**Calculated effective electron mass and band gap of crystals that contain caesium**

The effective electron mass and band gap in this table rest on calculations with SCAN in GPAW and cover 7 crystals that contain caesium. A separate method, r2SCAN, supplies the relaxed crystal structures used here. The calculations do not produce the mean atomic mass. The formula alone determines it.

| crystal | structure | electron mass (mₑ) | mean atomic mass (u) | band gap (eV) |
|---|---|---|---|---|
| Cs2SnF6 | Fm-3m | 0.7 | 55 | 6.6 |
| CsAlS2 | C2/c | 0.3 | 56 | 4.1 |
| Cs2SnCl6 | Fm-3m | 0.6 | 66 | 3.2 |
| Cs2GeH6 | Fm-3m | 0.4 | 38 | 1.9 |
| Cs2SnBr6 | Fm-3m | 0.4 | 96 | 1.8 |
| CsPbI3 | cubic perovskite | 0.2 | 144 | 1.6 |
| CsSnI3 | cubic perovskite | 0.1 | 126 | 0.4 |

In most pairs of crystals, the one with the larger band gap also has the larger effective electron mass. One exception involves CsAlS2 and Cs2GeH6. The band gap of CsAlS2 (4.1 eV) exceeds that of Cs2GeH6 (1.9 eV), while its effective electron mass (0.3 mₑ) is smaller than that of Cs2GeH6 (0.4 mₑ). In the series Cs2SnF6 0.7 mₑ, Cs2SnCl6 0.6 mₑ, Cs2SnBr6 0.4 mₑ, one element moves down its group of the periodic table, and the effective electron mass falls at each step.